Calculated bulk modulus and transverse speed of sound for crystals of space group P-3m1

The table lists bulk modulus and transverse speed of sound for 12 crystals of space group P-3m1. All values were calculated with PET-OMAD-S in UPET.

```
crystal   bulk modulus (GPa)  transverse speed of sound (km/s)
CsRb2I3                 12.2                             1.311
Cs2RbI3                 12.9                             1.332
Ca3Cd2Hg                37.0                             1.886
La3ZnAg2                52.5                             0.982
Sc3Ag2Ir               112.7                             2.259
Lu2MgC2                118.1                             1.880
Sc3NiPt2               128.0                             2.133
YAlInN3                183.5                             3.728
Al3Co2Rh               184.1                             3.751
YGa5N6                 197.5                             3.960
NbAl2Ru3               218.0                             3.530
ZrHfTiN3               248.7                             3.933
```

The highest transverse speed of sound in the table is that of YGa5N6, 3.960 km/s. The lowest is that of La3ZnAg2, 0.982 km/s. Crystals with a higher transverse speed of sound mostly have a higher bulk modulus as well. The tendency does not hold for every pair. For Cs2RbI3, the transverse speed of sound is higher than for La3ZnAg2 (1.332 km/s and 0.982 km/s), but the bulk modulus is lower (12.9 GPa and 52.5 GPa). Consider the 3 crystals that contain nitrogen. Their transverse speed of sound averages 3.874 km/s. The remaining crystals average 2.118 km/s.